**Calculated values of band gap and electron affinity across films that contain aluminium**

The table below lists the calculated band gap and electron affinity of 10 films that contain aluminium. All values were obtained with PBEsol in GPAW. The crystal structures used here had been relaxed beforehand with a different method, PBE.

```
crystal             crystal structure                   film  band gap (eV)  electron affinity (eV)
Al4GaAs2P3(100)                  Imm2                  7.9 Å          1.278                    4.27
AlGaInP3(010)                    Imm2                  8.0 Å          1.206                    4.20
AlGaO3(0001)                      R-3                 13.4 Å          3.534                    3.00
AlGaIn2P4(11-20)                 P3m1                 10.1 Å          1.513                    3.86
Al4GaAs5(100)                    Imm2                  4.1 Å          1.871                    3.73
Al3Ga2As3P2(100)                 Imm2                  8.0 Å          1.203                    4.09
Al5Ga3B2N10(11-20)                  –  8 Å, B at the surface          2.114                    3.25
Al6Sb2AsP3(100)                    C2                 18.4 Å          0.704                    4.52
AlGaInAs3(010)                   Imm2                  4.2 Å          1.325                    3.94
ScAl2Ga3N6(10-10)                P31m                  9.8 Å          2.205                    3.81
```

The electron affinity and the band gap largely run against each other, so a larger electron affinity mostly comes with a smaller band gap. The trend does not hold for Al4GaAs2P3(100) and Al3Ga2As3P2(100). Although the electron affinity of Al4GaAs2P3(100), 4.27 eV, is larger than that of Al3Ga2As3P2(100), 4.09 eV, its band gap is larger, at 1.278 eV against 1.203 eV. The mean band gap is 1.181 eV among the 5 crystals that contain phosphorus and 2.210 eV among the rest. The largest band gap in the table belongs to AlGaO3(0001) (3.534 eV), and the smallest belongs to Al6Sb2AsP3(100) (0.704 eV).